### Crystals that contain oxygen: mean nearest-neighbour distance, effective electron mass and density

The following 17 crystals that contain oxygen were calculated with r2SCAN in the unnamed plane-wave code, and the table reports their mean nearest-neighbour distance, effective electron mass and density. Unlike the other columns, the mean atomic mass is obtained from the formula rather than from the calculations.

| crystal | mean nearest-neighbour distance (Å) | mean atomic mass (u) | electron mass (mₑ) | density (g/cm³) |
|---|---|---|---|---|
| CaInAsO (P6_3mc) | 2.2924 | 61.5 | 0.2 | 4.8 |
| Sr2ZrPbO6 (P4/mmm) | 2.2523 | 57.0 | 0.2 | 6.5 |
| BSbO4 (I4_1/amd) | 1.5740 | 32.8 | 0.3 | 6.1 |
| MgZnBi4O12 (Pm) | 2.0770 | 62.1 | 0.3 | 7.8 |
| AlHO2 (Pa-3) | 1.3725 | 15.0 | 0.4 | 3.7 |
| Mg2HfSnO6 (R3) | 2.0343 | 44.2 | 0.4 | 6.5 |
| Sr6Li2SbAsO12 (R-3) | 2.0919 | 42.2 | 0.5 | 5.2 |
| KHf2BiO6 (I-42m) | 2.1827 | 70.1 | 0.5 | 8.6 |
| SrCaO2 (R-3m) | 2.4664 | 39.9 | 0.5 | 4.3 |
| Mg2AlInP2O10 (P2_1) | 1.6596 | 25.8 | 0.6 | 3.2 |
| Y2Au2SO3 (Pm) | 2.1221 | 81.5 | 0.7 | 7.4 |
| BaSr4Ta2Nb2O15 (P3m1) | 2.0632 | 53.1 | 0.8 | 6.5 |
| Ba4MgZr5O15 (Cmmm) | 2.2279 | 50.8 | 0.9 | 5.8 |
| VAlO4 (Cmmm) | 1.8617 | 23.7 | 0.9 | 4.2 |
| NaCu7O4 (C2/m) | 1.8567 | 44.3 | 1.4 | 5.4 |
| KLuTi2O6 (Amm2) | 1.9910 | 40.6 | 1.5 | 5.7 |
| Rh2O3 (R-3c) | 2.0347 | 50.8 | 2.7 | 8.0 |

Taken as a whole, the entries with a higher mean atomic mass also show a higher density in most cases. The trend does not hold for CaInAsO and Mg2HfSnO6. Although the mean atomic mass of CaInAsO is higher (61.5 u compared with 44.2 u), its density of 4.8 g/cm³ is lower than the 6.5 g/cm³ of Mg2HfSnO6. Although the atoms of CaInAsO are heavier, CaInAsO is the less dense of the two because they take up more room, with a volume per atom of 21.29 Å³ against 11.25 Å³ for Mg2HfSnO6. Density is the mean atomic mass divided by the volume per atom, so the larger volume accounts for the difference. For the 3 entries that contain aluminium, the density averages 3.7 g/cm³. The corresponding mean for the other entries is 6.3 g/cm³. For CaInAsO the mean atomic mass is 61.5 u and the density 4.8 g/cm³. For MgZnBi4O12 the values are 62.1 u and 7.8 g/cm³, so only the density differs appreciably.